Crystals that contain boron with their calculated mean nearest-neighbour distances

This table gives calculated mean nearest-neighbour distances for 13 crystals that contain boron. The method is PBE, and the calculations were done in SIESTA. The mean atomic mass is given for reference. It is derived from the formula, not computed.

| crystal | mean atomic mass (u) | mean nearest-neighbour distance (Å) |
|---|---|---|
| ZrB (rock salt) | 51.0 | 2.45 |
| LaPt3B (P6/mmm) | 147.0 | 2.44 |
| GaBSbAs (P3m1) | 69.3 | 2.35 |
| Ga3B2Sb2P3 (R3m) | 56.7 | 2.28 |
| LaCo2B2 (I4/mmm) | 55.7 | 2.21 |
| TaB (Cmcm) | 95.9 | 2.15 |
| B5SbP4 (Imm2) | 30.0 | 2.00 |
| CoB (Pnma) | 34.9 | 1.97 |
| SrB6 (Pm-3m) | 21.8 | 1.90 |
| AlBN2 (R-3m) | 16.5 | 1.88 |
| Al2GaBN4 (Pm) | 23.8 | 1.75 |
| ScGaB2N4 (P-42m) | 24.0 | 1.75 |
| K2ZrB2O6 (R-3m) | 26.1 | 1.72 |

As a rule here, the mean atomic mass is higher in crystals whose mean nearest-neighbour distance is larger. ZrB and TaB go against this. Although ZrB has the larger mean nearest-neighbour distance of the two (2.45 Å and 2.15 Å), its mean atomic mass of 51.0 u is lower than the 95.9 u of TaB. SrB6 and K2ZrB2O6 form a further exception. For SrB6 the mean nearest-neighbour distance is 1.90 Å and for K2ZrB2O6 it is 1.72 Å, so SrB6 has the larger mean nearest-neighbour distance. Even so, the mean atomic mass of SrB6, 21.8 u, is lower than that of K2ZrB2O6, 26.1 u.